Each of the 15 crystals that contain oxygen in the table was calculated with LDA in VASP, and the table gives the resulting density and band gap.

| crystal | structure | density (g/cm³) | band gap (eV) |
|---|---|---|---|
| TaO2 | Pa-3 | 11.285 | 0.000 |
| BaTaO3 | cubic perovskite | 9.183 | 0.000 |
| TeSeO6 | P6/mmm | 4.733 | 0.000 |
| Sr2ZrNbO6 | P4/mmm | 5.644 | 0.000 |
| Ba2LaFe3O9 | P-3m1 | 7.144 | 0.000 |
| Sr2NbSnO6 | P4/mmm | 6.168 | 0.000 |
| Li2CuO2 | Imm2 | 3.723 | 0.000 |
| TaInPb2O6 | P4/mmm | 9.967 | 1.307 |
| LaAlO3 | P-6m2 | 4.441 | 1.566 |
| Sr2LiLaTi4O12 | I4/mmm | 5.155 | 1.869 |
| NaNbO3 | R3m | 4.388 | 2.134 |
| Sr2TaBiO6 | R-3 | 7.641 | 2.232 |
| Ba2HfTiO6 | Pmm2 | 7.453 | 2.266 |
| ZrTiO4 | P-4m2 | 5.560 | 2.330 |
| Zr2HfTiO8 | C222 | 5.663 | 2.996 |

For Sr2ZrNbO6 and ZrTiO4, the density is nearly equal (5.644 g/cm³ against 5.560 g/cm³), whereas the band gap differs markedly (0.000 eV against 2.330 eV). No clear connection between density and band gap can be seen among these crystals. Among the 4 crystals that contain titanium, the band gap averages 2.365 eV. For the remaining crystals, the average is 0.658 eV. Whether every crystal considered here can be made is not something these calculations can establish, and some exist only on paper.